## Calculated minimum direct gaps for crystals of space group R-3m

For this exercise we calculated the minimum direct gaps of 8 crystals of space group R-3m with PBE, using GPAW 26.7.0, and collected the results in the table. The structures used here were not relaxed with the same method: they had been relaxed with r2SCAN beforehand. The column with the mean atomic mass comes straight from the formula, not from the calculations.

```
crystal	mean atomic mass (u)	minimum direct gap (eV)
TlBiSe2	142.83	0.2
Pb2SeS	131.36	0.4
NaBiTe2	121.79	1.3
Ba2PCl	85.27	1.2
SrHgO2	80.05	3.0
YSeF	62.29	3.1
LiAgCl2	46.43	2.9
B	10.81	1.9
```

Compare the minimum direct gap with the mean atomic mass: where the first is larger, the second is usually lower. A counterexample is found in SrHgO2 and B: 3.0 eV against 1.9 eV in minimum direct gap, so SrHgO2 has the larger minimum direct gap, but 80.05 u against 10.81 u in mean atomic mass, so its mean atomic mass is higher.